Crystals of space group P-3m1 that contain nitrogen: Young's modulus, Poisson's ratio, Debye temperature and density

What follows are the calculated Young's modulus, Poisson's ratio, Debye temperature and density of 10 crystals of space group P-3m1 that contain nitrogen. The method was MACE-MPA-0, and the program was MACE 0.3.16.

| crystal | Young's modulus (GPa) | Poisson's ratio | elastic Debye temperature (K) | density (g/cm³) |
|---|---|---|---|---|
| Hf5NbN6 | 323.8 | 0.308 | 457.8 | 12.81 |
| NbVN2 | 371.7 | 0.305 | 689.4 | 7.18 |
| Zr5NbN6 | 303.7 | 0.304 | 580.6 | 7.29 |
| Nb2SiN3 | 353.6 | 0.296 | 678.4 | 7.00 |
| Ti5NbN6 | 388.7 | 0.248 | 794.1 | 5.91 |
| Zr3CN2 | 401.1 | 0.242 | 686.1 | 6.95 |
| LaY2N3 | 229.5 | 0.230 | 507.6 | 6.19 |
| Sc2AlN3 | 350.1 | 0.227 | 878.6 | 4.19 |
| Li2ZrN2 | 262.1 | 0.198 | 763.4 | 4.26 |
| Li2HfN2 | 297.3 | 0.171 | 633.4 | 7.32 |

- Crystals with a higher Debye temperature tend to have a lower density.
- NbVN2 and LaY2N3 go against this tendency. NbVN2 has the higher Debye temperature, 689.4 K against 507.6 K. Yet its density is higher, 7.18 g/cm³ against 6.19 g/cm³.
- Crystals that contain niobium number 5 here. They have a mean density of 8.04 g/cm³, while the others have one of 5.78 g/cm³.
- In Ti5NbN6 5.91 g/cm³, Zr5NbN6 7.29 g/cm³, Hf5NbN6 12.81 g/cm³, a single element moves down its group. The density climbs steadily along the way.